Below you'll find minimum direct gaps for 9 crystals of four elements. These are calculated values (PBEsol+D3, run in GPAW 26.7.0). For the geometries, I used structures that had already been relaxed with r2SCAN, a different method. The mean atomic mass is taken from the formula, not from any of the calculations.

| crystal | mean atomic mass (u) | minimum direct gap (eV) |
|---|---|---|
| Sr2MgSi2O7 (P-42_1m) | 30.64 | 4.82 |
| Sr2MgGe2O7 (P-42_1m) | 38.07 | 3.80 |
| Sr2MgSn2O7 (P-42_1m) | 45.75 | 2.33 |
| Al3InAsP3 (Pmm2) | 45.45 | 1.47 |
| Sr2MgPb2O7 (P-42_1m) | 60.49 | 1.38 |
| GaAgSeS (I2_12_12_1) | 72.16 | 0.68 |
| Mg3Si2GeP6 (C2) | 32.30 | 0.43 |
| MgZn3Te2Se2 (P3m1) | 79.20 | 0.40 |
| MgCd5Te4Se2 (P3m1) | 104.56 | 0.39 |

The largest minimum direct gap here belongs to Sr2MgSi2O7, at 4.82 eV. The smallest minimum direct gap belongs to MgCd5Te4Se2, at 0.39 eV. Broadly, the crystals with a larger minimum direct gap are the ones with a lower mean atomic mass, though there are exceptions. One exception is Sr2MgSn2O7 compared with Mg3Si2GeP6: the minimum direct gap of Sr2MgSn2O7 is larger (2.33 eV against 0.43 eV), but its mean atomic mass is higher, at 45.75 u against 32.30 u. Down one group of the periodic table, Sr2MgSi2O7 4.82 eV, Sr2MgGe2O7 3.80 eV, Sr2MgSn2O7 2.33 eV, Sr2MgPb2O7 1.38 eV, the minimum direct gap drops at each step. Split the table by whether the crystals contain oxygen: the 4 that do average 3.08 eV in minimum direct gap, the others 0.67 eV.